## Density of states near the Fermi level, volume per atom and density of crystals that contain iridium

The table below lists the density of states near the Fermi level, volume per atom and density of 7 crystals that contain iridium, which we calculate with PBE in CP2K. The formula gives the mean atomic mass, so no calculation enters it.

| crystal | structure | mean atomic mass (u) | DOS within 0.2 eV of the Fermi level (states/eV per atom) | volume per atom (Å³) | density (g/cm³) |
|---|---|---|---|---|---|
| Al3NiAgIr | P4mm | 73.29 | 0.26 | 14.2 | 8.556 |
| TiIrSi2 | Pmn2_1 | 74.06 | 0.53 | 14.3 | 8.611 |
| TiIrSi2 | Pmc2_1 | 74.06 | 0.62 | 14.3 | 8.574 |
| NiPt2IrSi4 | Pm | 94.18 | 0.26 | 14.4 | 10.851 |
| PtIrSi2 | Pmn2_1 | 110.87 | 0.13 | 14.9 | 12.391 |
| Ir3Te5Se | Cm | 143.74 | 0.21 | 24.4 | 9.792 |
| IrSn | P6/mmm | 155.47 | 0.33 | 20.6 | 12.522 |

Most crystals that have a larger volume per atom also show a higher mean atomic mass. The tendency does not hold for Ir3Te5Se and IrSn. With 24.4 Å³ against 20.6 Å³, Ir3Te5Se has the larger volume per atom, yet its mean atomic mass (143.74 u) is lower than that of IrSn (155.47 u).